### Computed surface energy and mean nearest-neighbour distance for a set of films with (110) faces

Each of the 9 films with (110) faces in the table has its surface energy and mean nearest-neighbour distance from a calculation with MEAM, run in LAMMPS.

```
crystal      crystal structure    film  surface energy (J/m²)  mean nearest-neighbour distance (Å)
Rh(110)                    fcc  10.7 Å                  2.923                                2.683
TiN(110)             rock salt  13.4 Å                  2.464                                2.091
AlCoNi(110)       half-Heusler   3.9 Å                  1.029                                2.403
AlCo(110)            CsCl type  10.1 Å                  1.772                                2.422
Co(110)                    fcc  16.2 Å                  2.086                                2.456
Pd8Mo(110)              I4/mmm  11.6 Å                  1.623                                2.723
Fe3Ni(110)               Fm-3m   7.9 Å                  2.213                                2.434
Co3Pd2(110)             I4/mmm   7.4 Å                  2.123                                2.482
NiCu(110)               P4/mmm  14.0 Å                  1.575                                2.496
```

Sorting by surface energy leaves the mean nearest-neighbour distance without a recognisable pattern. Of all entries, Rh(110) shows the highest surface energy and AlCoNi(110) the lowest surface energy.